This table contains 8 crystals of three elements. Their effective electron mass and minimum direct gap were computed with revPBE+D3(BJ) in Quantum ESPRESSO 7.5. Prior to these calculations, the structures were relaxed with PBEsol.

```
crystal   structure  electron mass (mₑ)  minimum direct gap (eV)
AlGa2As3      I-4m2                0.06                     0.92
Ca3SbN        Pm-3m                0.15                     0.38
Ga2AsP       Pmn2_1                0.17                     0.98
GaAlN2         P3m1                0.25                     2.85
GaAl3N4        P3m1                0.28                     3.42
Ga2CS           R3m                0.33                     1.23
Mg2SiO4      spinel                0.40                     5.19
Ba2HgO3        C2/c                0.52                     1.39
```

- Crystals with a larger minimum direct gap tend to have a larger effective electron mass as well.
- An exception is formed by GaAlN2 and Ga2CS: GaAlN2 has the larger minimum direct gap (2.85 eV against 1.23 eV), yet its effective electron mass is smaller (0.25 mₑ against 0.33 mₑ).
- Values of minimum direct gap extend from 0.38 eV, calculated for Ca3SbN, up to 5.19 eV, calculated for Mg2SiO4.